## Table of band gap, lattice parameter a and density for crystals of space group P31m

In this experiment 10 crystals of space group P31m were calculated with PBE+D3(BJ) in the unnamed plane-wave code, and their band gap, lattice parameter a and density are set out below.

```
crystal,band gap (eV),a (Å),density (g/cm³)
TaNb5Se3O9,0.000,5.2941,6.69
TaNbSeO3,0.000,5.3020,7.80
Ta5NbSe3O9,0.000,5.3106,8.91
Hf3Se5S,0.364,6.4052,7.43
Hf3Sn3TeSe5S6,0.280,6.4462,6.13
Al5GaIn6Se6S6,1.127,6.5643,4.30
Ga12Te9SeS2,0.403,6.9007,5.24
Ga12Te9Se2S,0.359,6.9207,5.31
Zn6As3BrCl2,0.000,7.1099,4.39
Zn6Bi3BrCl2,0.000,7.8557,5.55
```

Sorting the table by density shows the lattice parameter a decreasing for the most part. The tendency fails for Zn6Bi3BrCl2 relative to Al5GaIn6Se6S6: the density is higher for Zn6Bi3BrCl2 (5.55 g/cm³, as against 4.30 g/cm³), whereas the lattice parameter a is larger (7.8557 Å, as against 6.5643 Å). A further exception is Ta5NbSe3O9: its density of 8.91 g/cm³ is higher than the 6.69 g/cm³ of TaNb5Se3O9, yet its lattice parameter a of 5.3106 Å is larger than the 5.2941 Å of TaNb5Se3O9.